The following table summarises the Debye temperature and formation energy of 9 crystals that contain indium, each calculated with SevenNet-l3i5 as implemented in SevenNet 0.13.0.

| crystal | structure | elastic Debye temperature (K) | formation energy (eV/atom) |
|---|---|---|---|
| ScAlInN3 | C2/m | 572.17 | -0.83 |
| Sc3Al2InN6 | Cm | 639.64 | -1.24 |
| In4Si2GeSnO14 | Cm | 412.22 | -1.89 |
| ZnIn2GeO6 | R-3 | 436.20 | -1.48 |
| In4CO4 | Cmc2_1 | 278.57 | -0.94 |
| NaInS2 | Pna2_1 | 203.40 | -0.88 |
| ScGaIn2O6 | R3 | 477.53 | -2.09 |
| AlGa4InN6 | P3m1 | 551.39 | -0.52 |
| InCuAu2 | P3m1 | 114.37 | 0.06 |

At the two ends of the range in formation energy are InCuAu2, with 0.06 eV/atom, and ScGaIn2O6, with -2.09 eV/atom. Knowing the Debye temperature of a crystal in this set tells one little about its formation energy.